Below are Debye temperature and longitudinal speed of sound for 20 crystals of space group P-6m2 that contain nitrogen. These are calculated values, obtained with PET-MAD-S 1.6 in UPET. The mean atomic mass is not a calculated result. It follows from the formula.

<table>
<tr><th>crystal</th><th>elastic Debye temperature (K)</th><th>longitudinal speed of sound (km/s)</th><th>mean atomic mass (u)</th></tr>
<tr><td>Nb4AlSiN2</td><td>536.8</td><td>6.981</td><td>56.84</td></tr>
<tr><td>HfAlN2F</td><td>456.9</td><td>6.194</td><td>50.50</td></tr>
<tr><td>Ta4NbN5</td><td>597.0</td><td>6.419</td><td>88.67</td></tr>
<tr><td>V2W3N5</td><td>567.4</td><td>6.526</td><td>72.34</td></tr>
<tr><td>Ta2VN3</td><td>660.0</td><td>7.016</td><td>75.81</td></tr>
<tr><td>Zr2W3N5</td><td>523.4</td><td>6.124</td><td>80.40</td></tr>
<tr><td>TiTa2CN2</td><td>565.7</td><td>6.372</td><td>74.97</td></tr>
<tr><td>VWN2</td><td>615.8</td><td>6.851</td><td>65.70</td></tr>
<tr><td>HfWN2</td><td>504.0</td><td>5.801</td><td>97.59</td></tr>
<tr><td>Hf2TaNbN4</td><td>555.3</td><td>6.141</td><td>85.86</td></tr>
<tr><td>Hf2NbMoN4</td><td>564.9</td><td>6.349</td><td>75.23</td></tr>
<tr><td>Ti4AlInN2</td><td>601.0</td><td>7.140</td><td>45.16</td></tr>
<tr><td>TaNbN2</td><td>589.7</td><td>6.534</td><td>75.47</td></tr>
<tr><td>TaMo2CN2</td><td>581.0</td><td>6.774</td><td>68.81</td></tr>
<tr><td>ZrHfN2</td><td>585.6</td><td>6.580</td><td>74.43</td></tr>
<tr><td>Sc5GaN6</td><td>589.8</td><td>7.901</td><td>31.55</td></tr>
<tr><td>Sc2TaNbN4</td><td>713.8</td><td>7.837</td><td>52.47</td></tr>
<tr><td>TiNbCN</td><td>583.4</td><td>7.552</td><td>41.70</td></tr>
<tr><td>HfMoN2</td><td>543.8</td><td>6.131</td><td>75.61</td></tr>
<tr><td>ZrMoN2</td><td>626.9</td><td>7.301</td><td>53.80</td></tr>
</table>

The Debye temperature ranges from 456.9 K for HfAlN2F to 713.8 K for Sc2TaNbN4. In most cases, the crystal with the higher Debye temperature also has the higher longitudinal speed of sound.

Ta4NbN5 and Nb4AlSiN2 go against this tendency. Ta4NbN5 has the higher Debye temperature of the two (597.0 K against 536.8 K). Yet its longitudinal speed of sound is lower: 6.419 km/s against 6.981 km/s. The 6 crystals that contain hafnium have a mean Debye temperature of 535.1 K. The others have a mean of 596.5 K. Compare Ta4NbN5 (Debye temperature 597.0 K, longitudinal speed of sound 6.419 km/s) with Sc5GaN6 (Debye temperature 589.8 K, longitudinal speed of sound 7.901 km/s). The Debye temperatures are close, the longitudinal speeds of sound clearly differ.